# Computed minimum optical phonon frequency and Young's modulus of selected crystals that contain lithium

We report calculated minimum optical phonon frequency and Young's modulus for 15 crystals that contain lithium. Calculations used PET-MAD-S 1.6+D3(BJ) in UPET.

```
crystal         structure  min. optical phonon at Γ (cm⁻¹)  Young's modulus (GPa)
LiHfAlPd            F-43m                            164.6                  164.1
LiHgP        half-Heusler                            153.3                   84.8
NaLiSe             P4/nmm                            107.6                   49.7
Li2ScBiS4            C2/m                             82.7                   82.2
SrLi2HfGe2          P-62m                             80.3                  108.3
Li2Al2TeSe3            C2                             69.5                   49.0
LiC2N3               Cmcm                             54.4                   50.1
Li5Br2Cl3            R-3m                             50.6                   56.0
Li3BiSe3              R3c                             49.4                   40.7
LiAgH2             Pmn2_1                             31.3                   37.9
Li3BiTe3              R3c                             24.5                   26.7
LiBiF4               R-3m                           -199.9                   52.2
LiBiTeO6             Imma                           -218.4                  152.4
LiWBiO6              Imma                           -248.4                  171.4
LiMoBiO6             Imma                           -344.3                  160.7
```

Among the listed crystals, minimum optical phonon frequency is highest for LiHfAlPd (164.6 cm⁻¹) and lowest for LiMoBiO6 (-344.3 cm⁻¹). No clear relation between Young's modulus and minimum optical phonon frequency is apparent in this set. Mean minimum optical phonon frequency: -270.4 cm⁻¹ for the 3 crystals that contain oxygen, 55.7 cm⁻¹ for the rest. In the table, imaginary phonon frequencies are given as negative values. Their presence shows that the structure is not stable in this configuration. Calculations of this type do not determine synthesisability. Several of the crystals considered may exist only on paper.